### Calculated elastic constant C33, elastic constant C12 and elastic constant C13 of crystals that contain cadmium

The data set covers 8 crystals that contain cadmium. For each of them it gives the elastic constant C33, elastic constant C12 and elastic constant C13, calculated with r2SCAN+D3(BJ) using GPAW.

```
crystal           C33 (GPa)  C12 (GPa)  C13 (GPa)
CdSe (P6_3/mmc)       75.52       68.0      36.43
CdSe (NiAs type)     128.84       62.0      53.28
CdS (wurtzite)        95.51       55.4      47.89
Cd2SeS (P-4m2)        69.17       38.4      53.45
ZnCd2Te2S (P3m1)      93.89       38.0      35.10
HgCdTe2 (P3m1)        73.24       36.0      28.03
ZnCdTe2 (P3m1)        91.30       34.7      28.56
CdI2 (P4_2/nmc)       14.81        3.1       9.55
```

The highest elastic constant C12 in the table belongs to CdSe (P6_3/mmc), at 68.0 GPa, and the lowest to CdI2, at 3.1 GPa. Across the table, a higher elastic constant C12 is mostly found in crystals whose elastic constant C13 is higher. One exception is Cd2SeS: its elastic constant C13 is higher than that of CdSe (P6_3/mmc) (53.45 GPa against 36.43 GPa), yet its elastic constant C12 is lower, at 38.4 GPa against 68.0 GPa. Averaged over the 3 crystals that contain selenium, the elastic constant C12 is 56.1 GPa, against 33.4 GPa for the rest.